Distance to the site's neighbours and change in volume per atom in point defects in crystals that contain zirconium

The table below lists 13 point defects in crystals that contain zirconium. For each crystal it gives the distance to the site's neighbours and change in volume per atom. All values were calculated with rev-vdW-DF2 in Quantum ESPRESSO 7.5.

| crystal | crystal structure | defect | mean distance to neighbours (Å) | change in volume (%) |
|---|---|---|---|---|
| ZrCl3 | P6_3/mcm | 25% Hf, +1.6% biaxial strain in the (0001) plane | 2.5099 | -0.5 |
| ZrHfSe4 | P-3m1 | Mo-doped, +1.5% biaxial strain in the (0001) plane, cell of 24 atoms | 2.6154 | -0.8 |
| ZrSe2 | CdI2 type | Cu-doped, cell of 27 atoms | 2.6181 | -1.7 |
| ZrSnSe2S2 | P3m1 | In-doped, cell of 36 atoms | 2.6458 | -1.7 |
| Zr2Se3S | P3m1 | As-doped, cell of 24 atoms | 2.6785 | -1.4 |
| ZrTiTeSe3 | Pm | Hf-doped, cell of 24 atoms | 2.6989 | 1.9 |
| ZrMoTe4 | P-6m2 | 25% Br | 2.7011 | -2.0 |
| ZrHfS4 | C2/m | 16.7% Bi | 2.7681 | 0.8 |
| ZrTiPt2Te8 | P2/m | 6.25% Bi | 2.7915 | 0.5 |
| ZrTaTe4 | P-3m1 | 25% Br | 2.8002 | -2.9 |
| Zr2Te3Se | P3m1 | 8.33% I, −0.5% biaxial strain in the (0001) plane | 2.9913 | 1.5 |
| ZrMoTe2Se2 | P3m1 | 25% Sb | 3.0534 | 0.1 |
| ZrTeSe | P-6m2 | 25% Sb | 3.0736 | -2.2 |

Let us start with the change in volume per atom. Hf-doped ZrTiTeSe3 has the largest change in volume per atom in the table, at 1.9 %. ZrTaTe4 with 25% Br has the smallest, at -2.9 %. The change in volume per atom and the distance to the site's neighbours do not follow each other in any clear way. Knowing one does not tell you the other in this table.